Calculated density, mean nearest-neighbour distance and formation energy of crystals of space group P4/mmm

The following table covers 11 crystals of space group P4/mmm. The density, mean nearest-neighbour distance and formation energy given there were calculated in GPAW 26.7.0 with PBEsol. The mean atomic mass in the table is not a result of the calculations. It follows directly from the formula.

```
crystal     density (g/cm³)  mean nearest-neighbour distance (Å)  formation energy (eV/atom)  mean atomic mass (u)
BaPd2P2                 6.8                                 2.62                     -0.8317                    82
CuAu                   15.0                                 2.70                     -0.0564                   130
Co2PtRuSi8              6.3                                 2.34                     -0.4973                    53
Hg2Ir                  15.6                                 2.75                      0.1697                   198
BaRu2PbO6               8.6                                 2.13                     -1.4021                    64
ZrTiGe2O6               5.1                                 2.11                     -2.0581                    38
GaTlTe2                 7.8                                 3.14                     -0.0142                   132
NaBi                    6.9                                 3.40                     -0.3162                   116
KTi2BiO6                6.2                                 2.10                     -2.4456                    44
HfMo3N4                10.5                                 2.13                     -0.6479                    65
La2In8Co                7.9                                 3.01                     -0.4043                   114
```

Crystals with a higher mean atomic mass tend, on the whole, to have a higher formation energy as well. This does not hold for BaPd2P2 and Co2PtRuSi8. The mean atomic mass of BaPd2P2 is higher, at 82 u against 53 u, but its formation energy is lower, at -0.8317 eV/atom against -0.4973 eV/atom. Taking separately the 3 crystals that contain oxygen, I find a mean formation energy of -1.9686 eV/atom, compared with -0.3248 eV/atom for the other crystals. In the table, Hg2Ir has the highest formation energy and KTi2BiO6 the lowest formation energy, with values of 0.1697 eV/atom and -2.4456 eV/atom respectively.

Please bear in mind that some of these crystals exist only on paper, and calculations of this kind cannot show whether all of them can be made.